## Young's modulus, transverse speed of sound, bulk modulus and Poisson's ratio of crystals that contain antimony

Calculations with PET-OMat-S in UPET gave the Young's modulus, transverse speed of sound, bulk modulus and Poisson's ratio of 14 crystals that contain antimony, which are collected in the table.

| crystal | Young's modulus (GPa) | transverse speed of sound (km/s) | bulk modulus (GPa) | Poisson's ratio |
|---|---|---|---|---|
| LuNiSb (half-Heusler) | 166 | 2.654 | 100.7 | 0.2248 |
| TaNbSb2 (Imm2) | 157 | 2.463 | 130.6 | 0.2995 |
| GaB2SbAs2 (I-4m2) | 150 | 3.378 | 88.0 | 0.2157 |
| Y3Sc3FeSbP (Pm) | 92 | 2.707 | 65.3 | 0.2660 |
| Mn4SbAs3 (P-6m2) | 86 | 2.279 | 50.5 | 0.2158 |
| AlGa5Sb3As2P (Pm) | 83 | 2.628 | 52.7 | 0.2374 |
| Al5Sb4P (Imm2) | 77 | 2.822 | 53.1 | 0.2573 |
| Al3Ga3Sb4As2 (Cm) | 76 | 2.565 | 50.5 | 0.2495 |
| LiSbSe2 (Cmme) | 64 | 2.229 | 46.6 | 0.2713 |
| Al2Ga6In4Sb9As3 (Cm) | 64 | 2.215 | 44.8 | 0.2638 |
| In4BSb5 (Cm) | 57 | 1.997 | 43.3 | 0.2805 |
| AlGaTl4Sb6 (Pm) | 42 | 1.587 | 35.1 | 0.3024 |
| Na2BiSbTe4 (C2/m) | 38 | 1.634 | 26.9 | 0.2665 |
| In4Sb2PN (R3m) | 23 | 1.217 | 44.7 | 0.4145 |

The highest Poisson's ratio in the table is that of In4Sb2PN, at 0.4145, and the lowest is that of GaB2SbAs2, at 0.2157. The data indicate that a lower Poisson's ratio is usually found alongside a higher transverse speed of sound. Compared with Mn4SbAs3, Y3Sc3FeSbP has a higher transverse speed of sound, 2.707 km/s against 2.279 km/s. Its Poisson's ratio, however, is higher: 0.2660 against 0.2158. For the 3 entries that contain indium, the mean Poisson's ratio comes to 0.3196. The rest of the table averages 0.2551.